# Table: mean nearest-neighbour distance and surface energy of films with (010) faces that contain iridium

The table lists mean nearest-neighbour distance and surface energy for 7 films with (010) faces that contain iridium, calculated with PBE in CP2K.

```
crystal          crystal structure   film  mean nearest-neighbour distance (Å)  surface energy (J/m²)
PtIr3(010)                    Pmmn  7.7 Å                                 2.68                  2.728
TiIrSi2(010)                P2_1/m  6.0 Å                                 2.43                  1.458
TiIr2WO8(010)                 Immm  9.7 Å                                 1.93                  1.436
PtIrSi2(010)                P2_1/m  5.3 Å                                 2.37                  1.917
NiPd2IrGe2(010)             P2_1/m  7.5 Å                                 2.45                  1.466
Pd2Ir(010)                    Cmmm  5.8 Å                                 2.72                  2.399
TiIrO4(010)                   Cmmm  9.7 Å                                 1.94                  0.869
```

In most cases a larger mean nearest-neighbour distance comes with a higher surface energy. TiIrSi2(010) and PtIrSi2(010) run against this: TiIrSi2(010) has the larger mean nearest-neighbour distance (2.43 Å against 2.37 Å), yet its surface energy is lower, 1.458 J/m² against 1.917 J/m².